**Change in volume per atom and distance to the site's neighbours of point defects in crystals that contain germanium**

MACE calculations with MACE-MPA-0 give the change in volume per atom and distance to the site's neighbours of the 16 point defects in crystals that contain germanium listed here.

| crystal | crystal structure | defect | change in volume (%) | mean distance to neighbours (Å) |
|---|---|---|---|---|
| Fe3Ge | Cu3Au type | 12.5% As | 0.07 | 2.59 |
| Si2GeSnC2 | Imm2 | Sb-doped, cell of 30 atoms | 2.71 | 2.15 |
| HfGe2SnO8 | I-4 | Sb-doped, cell of 48 atoms | 2.53 | 1.98 |
| Si2GeSnO8 | Pm | Sb-doped, cell of 48 atoms | 0.56 | 2.00 |
| Be2SiGeAs4 | I-4 | Te-doped, cell of 32 atoms | 1.39 | 2.55 |
| CdGeP2 | I-42d | 25% In | 0.91 | 2.60 |
| Ni7PdSi4Ge4 | Pm | 25% Pb | 5.00 | 2.71 |
| Ge3N4 | Fd-3m | S-doped, cell of 28 atoms | 5.51 | 2.31 |
| Pt2Ge | P-62m | 16.7% Pd | −0.47 | 2.74 |
| Si3Ge9Sn4 | P3m1 | 25% In | 0.34 | 2.63 |
| Ru4Si3Ge | R3 | 12.5% Mn | −1.01 | 2.69 |
| Si3GeSn2C4 | R3m | N-doped, cell of 30 atoms | −0.44 | 1.84 |
| GeSn | wurtzite | Ga-doped, cell of 36 atoms | −0.68 | 2.52 |
| Ge | P6_3/mmc | 12.5% Li | 4.70 | 2.77 |
| Mo3Ge | Pm-3n | 12.5% Al | 0.06 | 2.77 |
| GeC7 | P-43m | P-doped, cell of 64 atoms | −0.77 | 1.70 |

Sorting by change in volume per atom reveals no consistent pattern in the distance to the site's neighbours. The mean distance to the site's neighbours is 1.90 Å for the 3 crystals that contain carbon and 2.53 Å for all others.